# Density, volume per atom and formation energy of crystals that contain ruthenium: calculated values

For 7 crystals that contain ruthenium, the density, volume per atom and formation energy were computed with PET-OMAD-S in UPET 0.3.1, and the results appear in the table.

```
crystal        structure  density (g/cm³)  volume per atom (Å³)  formation energy (eV/atom)
Ru2Mo        cubic Laves             11.4                 14.52                       0.349
RuWGe2           Heusler             12.5                 14.31                       0.081
HfRuN2             P-6m2             12.1                 10.58                      -0.339
TaNb3Ru4Sb4        P-43m              9.8                 19.13                      -0.394
La2Ru6SiGe3        P-6m2              9.2                 16.95                      -0.472
La2Ru6Si3Ge        P-6m2              8.7                 16.55                      -0.580
Y2Ru2SiGe         Pmn2_1              7.5                 17.78                      -0.812
```

Broadly, the crystals with the larger volumes per atom were those with the lower densities. One exception was TaNb3Ru4Sb4 compared with La2Ru6Si3Ge. Its volume per atom was larger, at 19.13 Å³ versus 16.55 Å³, but its density, at 9.8 g/cm³, was higher than the 8.7 g/cm³ of La2Ru6Si3Ge. TaNb3Ru4Sb4 was denser than La2Ru6Si3Ge even though its atoms took up more room. The reason was mass: its atoms averaged 113 u, against 87 u for La2Ru6Si3Ge. Since density is the mean atomic mass divided by the volume per atom, the heavier atoms more than made up for the extra space.